**Table of maximum atomic spin moment and band gap for crystals that contain oxygen**

None of the numbers below were measured. The maximum atomic spin moment and band gap of these 10 crystals that contain oxygen were calculated with r2SCAN0 in VASP. The structures themselves were not relaxed in these calculations. That step had been done earlier with r2SCAN. Unlike the other properties, the mean atomic mass needs no calculation beyond simple arithmetic, since it comes straight from the formula.

```
crystal	structure	mean atomic mass (u)	max. spin moment of an atom (μB)	band gap (eV)
Na2VO3	Cmc2_1	24.2	1.01	4.11
La2AlFeO6	C2/m	45.7	4.26	5.02
Mn2CdO4	I4_1/a	40.9	3.83	3.50
TaFePb2O6	Fm-3m	74.7	4.32	4.23
MgNi2O4	I4_1/a	29.4	1.00	2.61
MnSnO3	R-3	44.3	4.62	3.60
NiSnO3	R-3	45.1	1.78	4.59
NaV2O5	Pmmn	25.6	0.67	2.04
NaV2O5	Cmcm	25.6	0.67	1.91
VFeO4	Cmcm	28.5	4.31	4.09
```

Here mean atomic mass and maximum atomic spin moment go hand in hand. Where the mean atomic mass is higher, the maximum atomic spin moment is usually larger too. Compare NiSnO3 with VFeO4. NiSnO3 has a higher mean atomic mass, 45.1 u against 28.5 u, and still its maximum atomic spin moment, at 1.78 μB, is smaller than that of VFeO4, at 4.31 μB. The comparison of La2AlFeO6 with MnSnO3 also goes against the trend. The mean atomic mass of La2AlFeO6 is higher (45.7 u versus 44.3 u), while its maximum atomic spin moment (4.26 μB) is smaller than that of MnSnO3 (4.62 μB). The 3 crystals that contain sodium have a mean maximum atomic spin moment of 0.78 μB, compared with 3.45 μB for the rest. Take MnSnO3 and NiSnO3. Their mean atomic masses are almost equal, at 44.3 u and 45.1 u, while their maximum atomic spin moments, at 4.62 μB and 1.78 μB, are clearly different.